This table gives calculated formation energy and minimum optical phonon frequency for 12 crystals that contain hafnium. The calculations used vdW-DF-C09 and were run in SIESTA.

| crystal | formation energy (eV/atom) | min. optical phonon at Γ (cm⁻¹) |
|---|---|---|
| HfNF (half-Heusler) | -2.716 | 213.05 |
| HfPtSi (half-Heusler) | -1.001 | 186.67 |
| Hf2Ni (antifluorite) | 0.021 | 152.36 |
| HfTiN2 (Pmmn) | -2.172 | 149.71 |
| HfVN2 (Pmmn) | -1.828 | 143.57 |
| ZrHfB2 (P4/mmm) | -0.506 | 142.03 |
| Zr3HfN4 (Cmmm) | -2.255 | 138.30 |
| ZrHfW2Mo2 (Imm2) | -0.132 | 131.54 |
| YZrHf2 (P-6m2) | 0.079 | 50.76 |
| HfPtS4 (P2/m) | -1.143 | -86.54 |
| ZrHfPb2O6 (P4mm) | -2.780 | -104.70 |
| HfMo3N4 (Cmmm) | -0.948 | -291.45 |

Knowing the formation energy of a crystal in this table says little about its minimum optical phonon frequency. The mean formation energy is -1.984 eV/atom among the 5 crystals that contain nitrogen and -0.780 eV/atom among the others.

A negative frequency in this table stands for an imaginary one. It means the structure is not stable in this form.